The following values are calculated, not measured: surface energy, minimum direct gap, mean nearest-neighbour distance and ionisation energy for 11 films with (100) faces, obtained with PBE in VASP.

```
crystal          crystal structure    film  surface energy (J/m²)  minimum direct gap (eV)  mean nearest-neighbour distance (Å)  ionisation energy (eV)
InTe(100)                   I4/mcm   8.6 Å                    0.1                      0.7                                2.994                    5.10
MgZnTe2(100)                Pmn2_1   8.9 Å                    0.2                      2.3                                2.667                    5.61
CaMg2Sn2S5(100)             I4/mmm   4.0 Å                    0.3                      2.2                                2.551                    5.13
In4SeS5(100)                    C2  14.6 Å                    0.3                      0.5                                2.572                    5.96
Pd2TeSe3(100)                 P2_1  18.2 Å                    0.4                      0.5                                2.460                    4.73
BaCdSbF(100)                P4/nmm   4.6 Å                    0.4                      0.7                                2.688                    3.69
Al2GaAs2P(100)               I-4m2   8.0 Å                    0.7                      1.6                                2.411                    5.28
SiGeO4(100)                P-42_1m   8.7 Å                    0.8                      2.8                                1.780                    8.36
HfO2(100)                   rutile  12.1 Å                    1.2                      4.0                                2.029                    7.70
Mg5CdO6(100)                  C2/m   9.2 Å                    2.2                      1.0                                2.082                    4.43
YSc4N5(100)                   C2/m  18.8 Å                    2.8                      0.3                                2.178                    3.81
```

There is a general tendency for the minimum direct gap to be larger in crystals whose ionisation energy is higher, with some departures. One departure from the trend: In4SeS5(100) has a higher ionisation energy than Mg5CdO6(100) (5.96 eV versus 4.43 eV), while its minimum direct gap is smaller (0.5 eV versus 1.0 eV).